### Calculated minimum optical phonon frequency and lattice parameter a of crystals of space group C222 that contain copper

Listed: minimum optical phonon frequency and lattice parameter a of 7 crystals of space group C222 that contain copper, computed with PET-MAD-S 1.6 in UPET.

```
crystal   min. optical phonon at Γ (cm⁻¹)  a (Å)
Be2CuH6                               155  4.560
Mg3Cu5                                 58  5.306
Al8Cu3Ru                               53  5.029
CuPdSn8                                31  6.386
In8CuAg3                               30  5.568
In8CuAu                                28  6.291
CuAgSn8                                27  6.446
```

At 6.446 Å, the lattice parameter a of CuAgSn8 is the largest in the table. The smallest is that of Be2CuH6, at 4.560 Å. Where the minimum optical phonon frequency is higher, the lattice parameter a is usually smaller. The trend is not followed by Mg3Cu5 and Al8Cu3Ru. The minimum optical phonon frequency of Mg3Cu5 is higher (58 cm⁻¹, against 53 cm⁻¹ for Al8Cu3Ru), while the lattice parameter a of Mg3Cu5, at 5.306 Å, is larger than the 5.029 Å of Al8Cu3Ru.